For each of 8 point defects in crystals that contain ruthenium, the table gives density of states near the Fermi level and defect formation energy. Values are results of LDA calculations carried out with Quantum ESPRESSO.

```
crystal     crystal structure                                                       defect  DOS within 0.4 eV of the Fermi level (states/eV per atom)  defect formation energy (eV)
LaRu2             cubic Laves                          Ru-on-La antisite, cell of 24 atoms                                                      1.399                           2.7
Ru                        fcc                                 Ru vacancy, cell of 26 atoms                                                      1.024                           2.8
IrRu                  WC type                                 Ir vacancy, cell of 35 atoms                                                      0.932                           2.4
Al2Cu3Ru3                R-3m  Ru-on-Cu antisite (next to 2 Cu and 6 Ru), cell of 32 atoms                                                      0.708                           0.6
Y2Ru2O7                 Fd-3m                    O vacancy (next to 4 Y), cell of 43 atoms                                                      0.695                           6.5
SrRuO3                   Cmcm                    O vacancy (5-fold site), cell of 29 atoms                                                      0.597                           4.2
TiIrRu2O8                Cmm2                    O vacancy (site 3 of 4), cell of 23 atoms                                                      0.577                           4.3
Al4Ni2AgRu             P4/mmm                          Ni-on-Ag antisite, cell of 32 atoms                                                      0.448                          -1.4
```

- The O vacancy in Y2Ru2O7 has the highest defect formation energy in this set (6.5 eV). The lowest value is that of the Ni-on-Ag antisite in Al4Ni2AgRu (-1.4 eV).
- Sorting the crystals by defect formation energy gives no systematic ordering of the density of states near the Fermi level.
- The mean defect formation energy is 5.0 eV over the 3 crystals that contain oxygen and 1.4 eV over all other entries.

Energies are for neutral defects, with the pure elements as the source and sink of exchanged atoms.